Calculated effective hole mass and band gap of crystals that contain arsenic

We calculated the effective hole mass and band gap of 7 crystals that contain arsenic using GLLB-SC as implemented in GPAW. The table below collects the values. The structures used here had first been relaxed with r2SCAN+D3(BJ).

| crystal | hole mass (mₑ) | band gap (eV) |
|---|---|---|
| ScAsTeSe2 (R3m) | 0.173 | 0.519 |
| Sc4Sb3AsTe4Se8 (R3m) | 0.290 | 0.993 |
| SbAsS3 (C2/m) | 0.729 | 1.415 |
| BiSb2AsS6 (Cm) | 1.093 | 1.611 |
| CdAsSe3 (R-3) | 0.754 | 1.820 |
| Cd2AsPSe6 (R3) | 0.921 | 2.027 |
| AsI3 (R-3) | 1.454 | 3.317 |

The effective hole mass ranged from 0.173 mₑ for ScAsTeSe2 to 1.454 mₑ for AsI3. Broadly, the crystals with the larger band gaps were also those with the larger effective hole masses. Not every pair followed this tendency. CdAsSe3 had the larger band gap (1.820 eV against 1.611 eV for BiSb2AsS6), yet its effective hole mass was smaller: 0.754 mₑ against 1.093 mₑ.